**Calculated values of minimum optical phonon frequency and mean nearest-neighbour distance across crystals that contain gallium**

The data set covers 17 crystals that contain gallium. For each of them the minimum optical phonon frequency and mean nearest-neighbour distance were calculated in GPAW 26.7.0 with PW91, and the results are listed in the table.

| crystal | structure | min. optical phonon at Γ (cm⁻¹) | mean nearest-neighbour distance (Å) |
|---|---|---|---|
| GaInSb2 | P-4m2 | 42.9 | 2.74 |
| GaInSb2 | P3m1 | 33.0 | 2.74 |
| GaSb | wurtzite | 38.8 | 2.68 |
| GaInAs2 | P-4m2 | 56.8 | 2.55 |
| GaInAsP | P3m1 | 53.9 | 2.51 |
| GaAs | wurtzite | 55.1 | 2.49 |
| AlGaSbP | Pmm2 | 78.0 | 2.49 |
| GaInAsP | Pmm2 | 65.3 | 2.49 |
| GaInP2 | P-4m2 | 80.6 | 2.46 |
| Ga3As2P | Imm2 | 75.7 | 2.43 |
| Ga2AsP | R3m | 68.2 | 2.42 |
| Al2GaInP4 | P3m1 | 56.2 | 2.41 |
| GaP | wurtzite | 75.6 | 2.40 |
| GaAlP2 | P3m1 | 90.9 | 2.39 |
| GaBP2 | P3m1 | 116.9 | 2.10 |
| GaAlN2 | P4/mmm | 228.3 | 2.09 |
| GaAlN2 | R3m | 176.8 | 1.92 |

- The minimum optical phonon frequency ranges from 33.0 cm⁻¹ for GaInSb2 (P3m1) up to 228.3 cm⁻¹ for GaAlN2 (P4/mmm).
- In general, the mean nearest-neighbour distance runs against the minimum optical phonon frequency: where the minimum optical phonon frequency is higher, the mean nearest-neighbour distance is usually smaller.
- An example that runs the other way is AlGaSbP, whose minimum optical phonon frequency of 78.0 cm⁻¹ is higher than the 56.2 cm⁻¹ of Al2GaInP4, while its mean nearest-neighbour distance, 2.49 Å, is larger than the 2.41 Å found for Al2GaInP4.
- Another case of this kind involves GaInP2 and GaP. With 80.6 cm⁻¹, the minimum optical phonon frequency of GaInP2 is higher than the 75.6 cm⁻¹ found for GaP, and yet the mean nearest-neighbour distance of GaInP2 (2.46 Å) is larger than that of GaP (2.40 Å).
- Averaged over the 5 crystals that contain aluminium, the minimum optical phonon frequency is 126.0 cm⁻¹. For the remaining crystals the mean is 63.6 cm⁻¹.
- In the series GaP 75.6 cm⁻¹, GaAs 55.1 cm⁻¹, GaSb 38.8 cm⁻¹, where only one element changes as it moves down its group, the minimum optical phonon frequency falls at every step.

The calculations say nothing about whether each of these crystals can be made, and a number of them exist only on paper.